Calculated linear thermal expansion coefficient at 300 K and Poisson's ratio of crystals that contain iridium

The linear thermal expansion coefficient at 300 K and Poisson's ratio of 11 crystals that contain iridium in this table come from PBEsol calculations in VASP 6.6.1.

| crystal | structure | linear thermal expansion at 300 K (×10⁻⁶/K) | Poisson's ratio |
|---|---|---|---|
| Nb6IrSn | Pm-3 | 6.88 | 0.317 |
| Sc3Ag2Ir | P-3m1 | 12.13 | 0.353 |
| ZrZnIr2 | Heusler | 7.70 | 0.335 |
| Y2CuIr | P4/mmm | 10.77 | 0.328 |
| Ir3Ru | Cu3Au type | 6.22 | 0.229 |
| ScAlIr2 | P4/mmm | 7.92 | 0.298 |
| TiAlIrRu | F-43m | 6.39 | 0.258 |
| IrSbTe | P2_13 | 6.36 | 0.248 |
| ScAl3Ir4 | Im-3m | 7.83 | 0.286 |
| VIr3 | Cu3Au type | 6.55 | 0.227 |
| HfIr3 | Cu3Au type | 6.45 | 0.268 |

Linear thermal expansion coefficient at 300 K ranges from 6.22 ×10⁻⁶/K for Ir3Ru to 12.13 ×10⁻⁶/K for Sc3Ag2Ir. Where the linear thermal expansion coefficient at 300 K is larger, the Poisson's ratio is usually higher too. The trend fails for ScAlIr2 against ZrZnIr2. Linear thermal expansion coefficient at 300 K: 7.92 ×10⁻⁶/K and 7.70 ×10⁻⁶/K. Poisson's ratio: 0.298 and 0.335. So ScAlIr2 has the larger linear thermal expansion coefficient at 300 K, yet its Poisson's ratio is lower. ScAl3Ir4 is also an exception. Its linear thermal expansion coefficient at 300 K is larger than that of Nb6IrSn (7.83 ×10⁻⁶/K against 6.88 ×10⁻⁶/K), yet its Poisson's ratio is lower (0.286 against 0.317). Mean linear thermal expansion coefficient at 300 K: 9.29 ×10⁻⁶/K for the 3 crystals that contain scandium, 7.17 ×10⁻⁶/K for the rest.